# Calculated densities of states near the Fermi level of crystals that contain zirconium

For a first look at crystals that contain zirconium, the table shows the densities of states near the Fermi level of 9 of them, as calculated with PBE in SIESTA. Keep in mind that the structures were first relaxed with PBEsol, and only then were the values calculated with another method. The mean atomic mass only depends on which atoms are in the formula, so it is not part of the calculated results.

| crystal | structure | DOS within 0.2 eV of the Fermi level (states/eV per atom) | mean atomic mass (u) |
|---|---|---|---|
| ZrTe | rock salt | 0.949 | 109.41 |
| ZrHf4CN4 | R3m | 0.287 | 87.32 |
| Zr3Hf2N5 | C2/m | 0.317 | 70.07 |
| ZrHfCo4Si4 | C2/m | 0.518 | 61.78 |
| ZrHfSiN3 | I4mm | 0.132 | 56.64 |
| ZrN | NiAs type | 0.260 | 52.62 |
| Sc2Zr2Al3 | P6/mmm | 0.802 | 50.47 |
| Zr2GaAgO6 | P4/mmm | 0.470 | 45.60 |
| ZrTiN2 | Pmmn | 0.372 | 41.78 |

The density of states near the Fermi level does not follow the mean atomic mass in any clear way for these crystals. Averaged over the 5 crystals that contain nitrogen, the density of states near the Fermi level is 0.274 states/eV per atom. Over all the others, it is 0.685 states/eV per atom.